Below are the maximum shift of a host atom, density of states near the Fermi level and defect formation energy of 9 hydrogen interstitials. Each value comes from an r2SCAN calculation carried out in the unnamed code.

| crystal | crystal structure | defect | max. shift of a host atom (Å) | DOS within 0.4 eV of the Fermi level (states/eV per atom) | defect formation energy (eV) |
|---|---|---|---|---|---|
| MoB4 | Immm | H interstitial, cell of 41 atoms | 0.1 | 0.102 | 1.48 |
| ZrH2 | I4/mmm | H interstitial, cell of 25 atoms | 0.0 | 0.238 | 0.51 |
| Ti2SeS | Imm2 | H interstitial, cell of 33 atoms | 0.1 | 0.300 | -0.14 |
| TlPd3 | I4/mmm | H interstitial, cell of 33 atoms | 0.0 | 0.326 | -0.35 |
| TaMoN2 | P-3m1 | H interstitial, cell of 33 atoms | 0.2 | 0.356 | 2.04 |
| MgNbPt2 | P4/mmm | H interstitial, cell of 33 atoms | 0.1 | 0.388 | 0.32 |
| Hf6O | P-31c | H interstitial, cell of 43 atoms | 0.0 | 0.525 | -0.28 |
| La5Sn3 | P6_3/mcm | H interstitial, cell of 33 atoms | 0.0 | 0.838 | -1.03 |
| Ta8W | I4/mmm | H interstitial, cell of 28 atoms | 0.1 | 1.076 | -0.48 |

On the whole, the defect formation energy is lower where the density of states near the Fermi level is higher, although the rule is not strict. Not every pair fits, however. Compared with the H interstitial in ZrH2, the H interstitial in TaMoN2 has the higher density of states near the Fermi level, 0.356 states/eV per atom against 0.238 states/eV per atom, and still its defect formation energy of 2.04 eV is higher than the 0.51 eV of the H interstitial in ZrH2. Among these crystals, the H interstitial in La5Sn3 has the lowest defect formation energy, -1.03 eV, and the H interstitial in TaMoN2 the highest, 2.04 eV. The defects are neutral, and their energies refer to atoms exchanged with the pure elements.